The table contains 13 mercury-doped crystals. For each crystal it shows the substitution energy, distance to the site's neighbours and change in volume per atom, calculated with PBE in the unnamed code.

| crystal | crystal structure | defect | substitution energy (eV) | mean distance to neighbours (Å) | change in volume (%) |
|---|---|---|---|---|---|
| Li2ZrTeO6 | R3 | Hg-doped, cell of 40 atoms | 5.3 | 2.18 | 4.296 |
| ScGaO3 | Cm | Hg-doped, cell of 30 atoms | 9.0 | 2.36 | 2.775 |
| ZrHfAl4C5 | R3m | Hg-doped, cell of 33 atoms | 5.3 | 2.27 | 2.767 |
| AlGa2N3 | P6_3mc | Hg-doped, cell of 36 atoms | 5.1 | 2.23 | 2.297 |
| Zn2Al5 | C2/m | Hg-doped, cell of 35 atoms | 0.5 | 2.93 | 1.510 |
| Sc3InN4 | Pmm2 | Hg-doped, +2% biaxial strain in the (001) plane, cell of 32 atoms | 7.0 | 2.37 | 0.887 |
| AlGa3In2As6 | P3m1 | Hg-doped, cell of 48 atoms | 1.7 | 2.65 | 0.837 |
| Ca2In2O5 | Ima2 | Hg-doped, cell of 36 atoms | 3.7 | 2.30 | 0.804 |
| Mg2AgPd | Cmmm | Hg-doped, +1.2% biaxial strain in the (110) plane, cell of 32 atoms | 0.0 | 3.10 | 0.336 |
| In5As3P2 | Imm2 | Hg-doped, cell of 30 atoms | 1.2 | 2.64 | -0.164 |
| Ga3InAs4 | Amm2 | Hg-doped, cell of 32 atoms | 1.2 | 2.61 | -0.164 |
| InAg6Sn | Pmm2 | Hg-doped, cell of 32 atoms | 0.0 | 3.06 | -0.461 |
| MnIn2FeO6 | P-6m2 | Hg-doped, cell of 30 atoms | 3.2 | 2.40 | -0.521 |

Hg-doped Mg2AgPd has the largest distance to the site's neighbours, 3.10 Å. Hg-doped Li2ZrTeO6 has the smallest, 2.18 Å. The substitution energy and the distance to the site's neighbours tend to move in opposite directions: a higher substitution energy usually goes with a smaller distance to the site's neighbours. The tendency does not hold for Hg-doped ScGaO3 and Hg-doped AlGa2N3. For Hg-doped ScGaO3, the substitution energy is 9.0 eV and the distance to the site's neighbours is 2.36 Å. For Hg-doped AlGa2N3, they are 5.1 eV and 2.23 Å. So Hg-doped ScGaO3 has the higher substitution energy but the larger distance to the site's neighbours. Averaged over the 4 crystals that contain oxygen, the distance to the site's neighbours is 2.31 Å. Averaged over the rest, it is 2.65 Å. All defects here carry no charge. Their energies refer to atoms exchanged with the pure elements.